Calculated with PBE in the unnamed code, the maximum atomic spin moment and mean nearest-neighbour distance of 11 crystals of space group P4/mmm are collected in the table below. The mean atomic mass is not a calculated result. It follows directly from the formula.

```
crystal    max. spin moment of an atom (μB)  mean nearest-neighbour distance (Å)  mean atomic mass (u)
SrEuSe2                                6.81                                3.105                    99
V3Cd8Pd                                2.56                                2.975                    97
Mn2HgPb                                3.84                                2.921                   129
FePd                                   3.00                                2.689                    81
FeCo6Pt7                               2.98                                2.668                   127
CaMgV2P4                               1.11                                2.568                    36
MnNi6Pt                                3.23                                2.531                    75
Sr2ZrVO6                               0.75                                2.138                    41
Sr2TiRuO6                              0.38                                2.120                    42
LaPrV2O6                               2.25                                2.098                    48
Fe2SnPbO6                              2.67                                2.081                    53
```

- At the top of the maximum atomic spin moment range sits SrEuSe2 with 6.81 μB. At the bottom is Sr2TiRuO6 with 0.38 μB.
- Crystals with a larger maximum atomic spin moment mostly have a higher mean atomic mass as well, though not in every case.
- Against the tendency, CaMgV2P4 shows a larger maximum atomic spin moment than Sr2TiRuO6 (1.11 μB vs. 0.38 μB), while its mean atomic mass is lower (36 u vs. 42 u).

As a caveat, a calculation of this type cannot confirm that all of these crystals can be made. Some are known only on paper.